## The degree of spin polarisation near the Fermi level, net spin moment per atom, density of states near the Fermi level and mean nearest-neighbour distance of crystals that contain cobalt

The degree of spin polarisation near the Fermi level, net spin moment per atom, density of states near the Fermi level and mean nearest-neighbour distance of 17 crystals that contain cobalt were computed with PBE. VASP was used for all runs, and the table shows the results.

```
crystal     structure  degree of spin polarisation (%)  net moment per atom (μB)  DOS within 0.2 eV of the Fermi level (states/eV per atom)  mean nearest-neighbour distance (Å)
Co3Ir            Cmmm                               47                      1.31                                                        1.3                                2.561
K2CoAgF6        Fm-3m                               70                      0.30                                                        1.0                                2.208
TiNbCo6        P4/mmm                               59                      0.53                                                        1.1                                2.543
CoAg2Sn            Pm                               59                      0.36                                                        0.8                                2.721
MnFe2CoB2          Cm                               12                      0.89                                                        0.7                                2.130
CoCu2Pt          P2/m                               57                      0.46                                                        1.0                                2.605
Fe2Co3Pd3        Pmmm                               66                      1.51                                                        0.9                                2.579
MnFeCoPd         Amm2                               61                      2.17                                                        0.8                                2.519
CoCuRu2         P-6m2                               15                      0.31                                                        1.0                                2.556
Fe3Co5           Pmm2                               66                      2.09                                                        0.9                                2.425
Fe3CoNi2         Pmmm                               61                      1.76                                                        0.9                                2.514
MnCoPt           P3m1                               24                      1.79                                                        1.2                                2.528
Fe6CoNi        P4/mmm                               43                      2.23                                                        0.8                                2.464
MnFe2Co          C2/m                               35                      2.06                                                        1.0                                2.446
TiAl2Co       Heusler                               72                      0.35                                                        1.0                                2.625
La2AlCo2As       P4mm                               25                      0.14                                                        0.7                                2.630
Mn2CoCuGe2      P-6m2                               16                      1.01                                                        0.7                                2.448
```

The data give no clear trend between the degree of spin polarisation near the Fermi level and the density of states near the Fermi level.